A comparison of gap between filled and empty levels, distance to the site's neighbours, maximum atomic spin moment and change in volume per atom across point defects in crystals that contain scandium

Calculations with PBE in VASP 6.6.1 provide the gap between filled and empty levels, distance to the site's neighbours, maximum atomic spin moment and change in volume per atom of the 6 point defects in crystals that contain scandium shown in the table below.

```
crystal,crystal structure,defect,gap between filled and empty levels (eV),mean distance to neighbours (Å),max. spin moment of an atom (μB),change in volume (%)
ScAlO3,Pnma,4.17% As,0.494,2.417,0.30,5.43
LaSc2AlO6,R3,"Sn-doped, cell of 40 atoms",0.339,2.269,0.33,2.96
Sc3Al2InN6,P3m1,"Pb-doped, cell of 36 atoms",0.169,2.317,0.18,2.32
ScF3,ReO3 type,"Zr-doped, cell of 32 atoms",0.000,2.055,0.41,1.83
ScAlIn2O6,R3,"Zn-doped, cell of 40 atoms",0.000,2.100,0.10,1.66
ScGaO3,R-3,"Zn-doped, cell of 40 atoms",0.000,2.171,0.08,-0.29
```

Crystals with a larger change in volume per atom tend, on the whole, to have a larger gap between filled and empty levels as well.